Point defects in crystals that contain silicon and their gap between filled and empty levels and maximum atomic spin moment

For 7 point defects in crystals that contain silicon, the gap between filled and empty levels and maximum atomic spin moment were obtained from AM05 calculations carried out with VASP, and the results are collected in the following table. The crystal structures used in these calculations had previously been relaxed with r2SCAN.

```
crystal     crystal structure                                      defect  gap between filled and empty levels (eV)  max. spin moment of an atom (μB)
Mg2SiO4                 P-3m1                  In-doped, cell of 42 atoms                                      0.00                             0.155
BaSi2                    Pnma                   V-doped, cell of 24 atoms                                      0.00                             2.285
ZrSiO4               I4_1/amd                  Ta-doped, cell of 48 atoms                                      0.44                             0.693
SiN2                     Pa-3                  Cl-doped, cell of 48 atoms                                      0.07                             0.271
Si3Ge3N8                  P-6                   C-doped, cell of 28 atoms                                      0.23                             0.352
SiGe3Sn2N8                R3m  Sn vacancy (6-fold site), cell of 27 atoms                                      0.00                             0.424
CdSiSnO5                 C2/c                  Ga-doped, cell of 32 atoms                                      0.05                             0.189
```

In these data the maximum atomic spin moment shows no consistent dependence on the gap between filled and empty levels.